The following values of the density and volume per atom refer to 15 crystals that contain gallium and were obtained from PBE calculations performed with GPAW 26.7.0. The column giving the mean atomic mass follows from the formula and therefore carries no computational uncertainty.

| crystal | structure | density (g/cm³) | volume per atom (Å³) | mean atomic mass (u) |
|---|---|---|---|---|
| Sc2AlGaO6 | R3 | 4.435 | 10.6 | 28 |
| ZnCrGaFe | P4mm | 7.468 | 13.5 | 61 |
| CrGa4 | C2/m | 6.814 | 16.1 | 66 |
| ZrGa8 | I4/mmm | 6.541 | 18.3 | 72 |
| Ga2TeS | Ima2 | 4.696 | 26.4 | 75 |
| Al2Ga2InSb2As3 | Cm | 4.745 | 27.2 | 78 |
| AlGaIn2As4 | P-42m | 4.918 | 26.4 | 78 |
| Y2Ga5In | I4/mmm | 6.483 | 20.5 | 80 |
| GaMo2 | P6_3/mmc | 9.397 | 15.4 | 87 |
| Ga3InSb3As | Amm2 | 5.316 | 29.8 | 96 |
| LuGa3 | Cu3Au type | 8.507 | 18.7 | 96 |
| AlGa3Bi2As2 | Pm | 5.881 | 28.4 | 100 |
| Zr3Ta3Ga4 | Amm2 | 9.942 | 18.3 | 110 |
| GaIn3Te4 | I422 | 5.994 | 32.0 | 116 |
| GaBi | wurtzite | 6.941 | 33.3 | 139 |

A tendency can be seen for the volume per atom to be larger in those crystals whose mean atomic mass is higher. Zr3Ta3Ga4 and Al2Ga2InSb2As3 illustrate that the relation is not strict: Zr3Ta3Ga4 has the higher mean atomic mass of the two (110 u against 78 u), yet the smaller volume per atom (18.3 Å³ against 27.2 Å³). Among the crystals listed, GaBi has the largest volume per atom, at 33.3 Å³, and Sc2AlGaO6 the smallest, at 10.6 Å³. Separating the 4 crystals that contain arsenic from the others gives mean volume per atom values of 27.9 Å³ and 20.3 Å³ respectively. It is generally the case that PBE slightly overestimates volumes and therefore slightly underestimates densities. Calculations of this kind do not establish whether all of these crystals can be made, and some of them exist only on paper.